## Crystals that contain sodium: formation energy, density and volume per atom

The table lists the formation energy, density and volume per atom of 7 crystals that contain sodium, calculated with rev-vdW-DF2 in VASP 6.6.1.

```
crystal               formation energy (eV/atom)  density (g/cm³)  volume per atom (Å³)
KNaAl2Te4 (I422)                         -0.7418             4.29                 30.30
Na2La2AsCl5 (I4/mmm)                     -1.9276             3.04                 31.50
Na2La2BiCl5 (I4/mmm)                     -1.7816             3.42                 34.43
Na2La2SbCl5 (I4/mmm)                     -1.8296             3.06                 33.83
NaMg2As2 (R-3m)                          -0.3760             3.15                 23.35
KNaGa2Te4 (I422)                         -0.6308             4.91                 30.12
Na4NCl (P-6m2)                           -0.3397             2.00                 19.59
```

The volume per atom ranges from 19.59 Å³ for Na4NCl to 34.43 Å³ for Na2La2BiCl5. As a rule, though not without exception, the crystals with a higher formation energy show a smaller volume per atom. Na2La2BiCl5 and Na2La2AsCl5 run against this tendency. The formation energy of Na2La2BiCl5 is higher (-1.7816 eV/atom against -1.9276 eV/atom), yet its volume per atom is larger (34.43 Å³ against 31.50 Å³). Averaged over the 3 crystals that contain lanthanum, the volume per atom is 33.25 Å³. For the remaining crystals the mean is 25.84 Å³. In the series Na2La2AsCl5 31.50 Å³, Na2La2SbCl5 33.83 Å³, Na2La2BiCl5 34.43 Å³, where one element moves down its group, the volume per atom rises at each step.